## Computed mean nearest-neighbour distance and maximum atomic spin moment for films with (001) faces that contain antimony

The table below lists the mean nearest-neighbour distance and maximum atomic spin moment of 6 films with (001) faces that contain antimony, all calculated with PBE in the unnamed code.

```
crystal          crystal structure                    film  mean nearest-neighbour distance (Å)  max. spin moment of an atom (μB)
Fe3Co2Sb10(001)                  –  8 Å, Co at the surface                                2.497                             1.414
Fe3Ni2Sb10(001)                  –  8 Å, Ni at the surface                                2.492                             1.575
FeSb2(001)                    Pnnm                   6.6 Å                                2.507                             2.200
MnCrAlSb(001)                 P2_1                   5.0 Å                                2.635                             3.253
Mn2AlSb(001)                  P2_1                  14.8 Å                                2.566                             3.305
Cr2Fe3Sb10(001)                  –  8 Å, Cr at the surface                                2.571                             3.358
```

The maximum atomic spin moment and the mean nearest-neighbour distance largely go together in this set: a larger maximum atomic spin moment usually comes with a larger mean nearest-neighbour distance. Fe3Ni2Sb10(001) and Fe3Co2Sb10(001) run against this pattern. Fe3Ni2Sb10(001) has the larger maximum atomic spin moment (1.575 μB vs. 1.414 μB), and still its mean nearest-neighbour distance, 2.492 Å, is smaller than the 2.497 Å found for Fe3Co2Sb10(001). The mean nearest-neighbour distance is largest for MnCrAlSb(001) (2.635 Å) and smallest for Fe3Ni2Sb10(001) (2.492 Å).